Crystals that contain lead: minimum optical phonon frequency, longitudinal speed of sound and maximum zone-centre phonon frequency without LO shift

The table lists the minimum optical phonon frequency, longitudinal speed of sound and maximum zone-centre phonon frequency without LO shift of 6 crystals that contain lead. All values were calculated with vdW-DF-C09 in SIESTA.

| crystal | min. optical phonon at Γ (cm⁻¹) | longitudinal speed of sound (km/s) | max. phonon at Γ, no LO shift (cm⁻¹) |
|---|---|---|---|
| HfTiPb2O6 (P4/mmm) | -228.30 | 5.82 | 805.7 |
| TaPb2BiO6 (Pmna) | -153.64 | 4.31 | 743.9 |
| Sr2PbO4 (I4/mmm) | -57.80 | 5.20 | 652.0 |
| Ba3Al2Pb2 (Immm) | 33.11 | 3.17 | 373.3 |
| GePb3C2 (Imm2) | 40.84 | 3.40 | 466.6 |
| Ag2PbS2 (P-3m1) | 60.64 | 3.65 | 258.9 |

Where the longitudinal speed of sound is higher, the maximum zone-centre phonon frequency without LO shift is usually higher too. Sr2PbO4 and TaPb2BiO6 go against this tendency. The longitudinal speed of sound of Sr2PbO4 is higher, at 5.20 km/s against 4.31 km/s. Yet its maximum zone-centre phonon frequency without LO shift is lower, at 652.0 cm⁻¹ against 743.9 cm⁻¹. The highest longitudinal speed of sound belongs to HfTiPb2O6. The lowest longitudinal speed of sound belongs to Ba3Al2Pb2. Consider the 3 crystals that contain oxygen. Their longitudinal speed of sound has a mean of 5.11 km/s. The other crystals have a mean longitudinal speed of sound of 3.41 km/s.

In the table, a negative phonon frequency stands for an imaginary frequency. An imaginary frequency means that the structure is not stable in this form.